This table collects the calculated maximum shift of a host atom and outward shift of the neighbours of 14 antimony vacancies. VASP serves for all calculations, which use PBEsol.

| crystal | crystal structure | defect | max. shift of a host atom (Å) | mean outward shift of neighbours (Å) |
|---|---|---|---|---|
| BSb | – | Sb vacancy, sheet, cell of 31 atoms | 2.9 | -1.15 |
| Al2Ga3Sb4As | R3m | Sb vacancy (site 3 of 4), cell of 29 atoms | 1.3 | -0.33 |
| InSb | zinc blende | Sb vacancy, cell of 31 atoms | 0.4 | -0.42 |
| Al2Ga3InSb6 | P3m1 | Sb vacancy (site 5 of 6), cell of 35 atoms | 1.0 | -0.61 |
| AlIn2Sb2As | P3m1 | Sb vacancy (next to 4 In), cell of 23 atoms | 0.5 | -0.23 |
| Al2GaIn3Sb6 | Cm | Sb vacancy (site 2 of 6), cell of 35 atoms | 2.9 | -0.72 |
| Al2InSb2As | P3m1 | Sb vacancy (next to 4 Al), cell of 23 atoms | 0.9 | -0.28 |
| Nb3Sb | Pm-3n | Sb vacancy, cell of 31 atoms | 0.0 | -0.03 |
| Al5GaSb2As4 | Cm | Sb vacancy (next to 3 Al and 1 Ga), cell of 23 atoms | 0.6 | -0.24 |
| B3Sb2P | P3m1 | Sb vacancy (site 1 of 2), +1% biaxial strain in the (0001) plane, cell of 53 atoms | 0.2 | 0.04 |
| CdSbSe3 | – | Sb vacancy, sheet, cell of 29 atoms | 1.3 | -0.62 |
| Al4Sb3As | I-42m | Sb vacancy (site 2 of 2), cell of 31 atoms | 0.6 | -0.41 |
| Ga5Sb2As3 | Cm | Sb vacancy (site 2 of 2), cell of 29 atoms | 0.6 | -0.33 |
| AlGa4Sb5 | R3m | Sb vacancy (site 3 of 5), cell of 29 atoms | 0.9 | -0.52 |

The table spans outward shift of the neighbours values between -1.15 Å, for the Sb vacancy in BSb, and 0.04 Å, for the Sb vacancy in B3Sb2P. The outward shift of the neighbours and the maximum shift of a host atom run in opposite directions: where the outward shift of the neighbours is larger, the maximum shift of a host atom is usually smaller. One exception is the Sb vacancy in Al2InSb2As: its outward shift of the neighbours is larger than that of the Sb vacancy in InSb (-0.28 Å against -0.42 Å), yet its maximum shift of a host atom is larger (0.9 Å against 0.4 Å).